**Calculated effective electron mass and minimum direct gap of crystals that contain scandium**

The table lists the calculated effective electron mass and minimum direct gap of 11 crystals that contain scandium. All values were obtained with PBE in SIESTA 5.4.2. Structural relaxation was done in advance, with r2SCAN.

| crystal | structure | electron mass (mₑ) | minimum direct gap (eV) |
|---|---|---|---|
| YScIn2N4 | P4mm | 0.30 | 0.630 |
| Mg2ScNbO6 | P4/mmm | 0.30 | 1.742 |
| ScPb2SbO6 | P4/mmm | 0.30 | 2.244 |
| ScInO3 | R-3c | 0.36 | 2.054 |
| Sc3InN4 | P2_1/m | 0.44 | 0.889 |
| Sc2GeTe2Se2 | I-4m2 | 0.48 | 0.507 |
| ScAlCu2O4 | C2/m | 0.64 | 2.065 |
| BaSc2TiO6 | R32 | 1.05 | 2.267 |
| La4LuSc3O12 | P-1 | 1.39 | 3.812 |
| ScTaO4 | Cmc2_1 | 2.15 | 3.600 |
| ScAlO3 | R3c | 3.26 | 4.771 |

The minimum direct gap is largest for ScAlO3, at 4.771 eV, and smallest for Sc2GeTe2Se2, at 0.507 eV. As a tendency, the crystals with the larger minimum direct gaps also have the larger effective electron masses.

Compared with Sc2GeTe2Se2, ScPb2SbO6 has a larger minimum direct gap (2.244 eV against 0.507 eV) but an effective electron mass that is smaller (0.30 mₑ against 0.48 mₑ). This pair runs against the tendency. The mean minimum direct gap is 2.819 eV among the 8 crystals that contain oxygen and 0.675 eV among the others.